Below are Drude plasma energy, volume per atom and density of 14 crystals of space group I4/mmm. The values come from PBEsol calculations run in Quantum ESPRESSO. The mass column is derived from the formula alone.

| crystal | Drude plasma energy (eV) | mean atomic mass (u) | volume per atom (Å³) | density (g/cm³) |
|---|---|---|---|---|
| CoCu2 | 6.602 | 62 | 11.00 | 9.4 |
| NiCu2 | 6.337 | 62 | 10.90 | 9.4 |
| Nb2W | 7.780 | 123 | 16.77 | 12.2 |
| Ti2Cd | 3.380 | 69 | 17.57 | 6.6 |
| Ti2Pd | 4.527 | 67 | 15.55 | 7.2 |
| Pt2Ge | 7.022 | 154 | 16.36 | 15.7 |
| BaRh2P2 | 4.283 | 81 | 19.23 | 7.0 |
| CuRh2 | 6.288 | 90 | 12.94 | 11.5 |
| LaRu2Ge2 | 4.154 | 97 | 18.31 | 8.8 |
| V2W | 7.309 | 95 | 13.78 | 11.5 |
| Ti2W3 | 5.283 | 129 | 15.80 | 13.6 |
| Ta2CuRh | 6.110 | 132 | 14.91 | 14.7 |
| Nb2W3 | 7.309 | 147 | 16.28 | 15.0 |
| TiGa3 | 4.666 | 64 | 15.19 | 7.0 |

Nb2W has the highest Drude plasma energy, 7.780 eV. Ti2Cd has the lowest, 3.380 eV. In most pairs of crystals, the one with the higher density also has the higher Drude plasma energy. An exception: Ti2W3 has a higher density than CoCu2 (13.6 g/cm³, 9.4 g/cm³), while its Drude plasma energy of 5.283 eV is lower than the 6.602 eV of CoCu2. The same break in the trend shows for Ta2CuRh and V2W. The density of Ta2CuRh is higher, 14.7 g/cm³ against 11.5 g/cm³, while its Drude plasma energy (6.110 eV) is lower than that of V2W (7.309 eV). The 4 crystals that contain titanium have a mean Drude plasma energy of 4.464 eV. The others average 6.319 eV.